### Table of mean nearest-neighbour distance and Fermi velocity for crystals that contain tellurium

The following table contains the mean nearest-neighbour distance and Fermi velocity of 7 crystals that contain tellurium. These values were obtained by calculation with AM05, run in Quantum ESPRESSO 7.5. The mean atomic mass was determined from the chemical formula and not from the calculations.

```
crystal           mean nearest-neighbour distance (Å)  mean atomic mass (u)  mean Fermi velocity (×10⁵ m/s)
NiCuTeSe (R3m)                                   2.51                  82.2                            5.49
MnTe (NiAs type)                                 2.79                  91.3                            3.37
ZnTe (rock salt)                                 2.83                  96.5                            6.87
CdTe (rock salt)                                 3.01                 120.0                            5.93
LaTe (rock salt)                                 3.20                 133.3                            6.28
Hg2TeSe (P4/mmm)                                 2.93                 151.9                            7.13
BiTe (rock salt)                                 3.20                 168.3                           12.13
```

The highest Fermi velocity in the table was that of BiTe (12.13 ×10⁵ m/s), and the lowest was that of MnTe (3.37 ×10⁵ m/s). The table showed a tendency for the Fermi velocity to be higher in crystals where the mean atomic mass was higher. Compared with NiCuTeSe, MnTe had a higher mean atomic mass, 91.3 u against 82.2 u, and yet a lower Fermi velocity, 3.37 ×10⁵ m/s against 5.49 ×10⁵ m/s, contrary to the tendency.